Using CP2K with PBE, we calculated the mean nearest-neighbour distance and work function of 8 films that contain iridium, and the results are collected in the table.

<table>
<tr><th>crystal</th><th>crystal structure</th><th>film</th><th>mean nearest-neighbour distance (Å)</th><th>work function (eV)</th></tr>
<tr><td>Ti2Ir2Si3Ge(010)</td><td>–</td><td>9 Å, Ge at the surface</td><td>2.42</td><td>4.41</td></tr>
<tr><td>PdIrGe(100)</td><td>P4/nmm</td><td>5.8 Å</td><td>2.50</td><td>4.81</td></tr>
<tr><td>Ir2SnO6(001)</td><td>–</td><td>10 Å, Sn at the surface</td><td>1.97</td><td>4.84</td></tr>
<tr><td>TiIrSi2(010)</td><td>P2_1/m</td><td>8.0 Å</td><td>2.43</td><td>4.88</td></tr>
<tr><td>PtIr3(001)</td><td>Pmmn</td><td>10.9 Å</td><td>2.66</td><td>4.95</td></tr>
<tr><td>Cu6IrSn(0001)</td><td>–</td><td>8 Å, Ir at the surface</td><td>2.60</td><td>4.98</td></tr>
<tr><td>Pd2Ir(010)</td><td>Cmmm</td><td>5.8 Å</td><td>2.72</td><td>5.26</td></tr>
<tr><td>CoIrMo2(101)</td><td>–</td><td>8 Å, Ir at the surface</td><td>2.58</td><td>5.44</td></tr>
</table>

At 2.72 Å, the mean nearest-neighbour distance of Pd2Ir(010) is the largest listed. Ir2SnO6(001) sits at the other end with 1.97 Å. In general, a larger mean nearest-neighbour distance goes with a larger work function in this table. Consider PtIr3(001) and CoIrMo2(101). Although the mean nearest-neighbour distance of PtIr3(001) is larger (2.66 Å against 2.58 Å), its work function is smaller: 4.95 eV against 5.44 eV.